## Calculated formation energy, volume per atom and density of crystals of space group F-43m

Using SevenNet-l3i5 calculations run in SevenNet, the formation energy, volume per atom and density were determined for 9 crystals of space group F-43m. The results are shown below. The column for the mean atomic mass requires no calculation, as its values are determined by the chemical formula alone.

```
crystal     formation energy (eV/atom)  volume per atom (Å³)  density (g/cm³)  mean atomic mass (u)
BaSrTbTaO6                       -3.13                15.375            7.137                  66.1
CaZrHfPbO6                       -2.81                14.401            7.068                  61.3
BaSrHfPbO6                       -2.52                15.271            7.684                  70.7
CaZrRuPbO6                       -2.03                13.444            6.615                  53.6
InBSF4                           -1.88                13.750            4.032                  33.4
MoSBr                            -0.83                21.462            5.362                  69.3
AlInP2                           -0.42                23.470            3.604                  50.9
ZrHfW4                           -0.18                18.642           14.921                 167.5
CaMg4Sc                          -0.01                25.954            1.943                  30.4
```

The volume per atom ranges from 13.444 Å³ for CaZrRuPbO6 to 25.954 Å³ for CaMg4Sc. On the whole, the volume per atom follows the formation energy, with crystals of higher formation energy mostly showing a larger volume per atom. The trend does not hold for every pair. For CaZrRuPbO6 the formation energy is -2.03 eV/atom, higher than the -3.13 eV/atom of BaSrTbTaO6, but the volume per atom of CaZrRuPbO6 is 13.444 Å³, which is smaller than the 15.375 Å³ found for BaSrTbTaO6.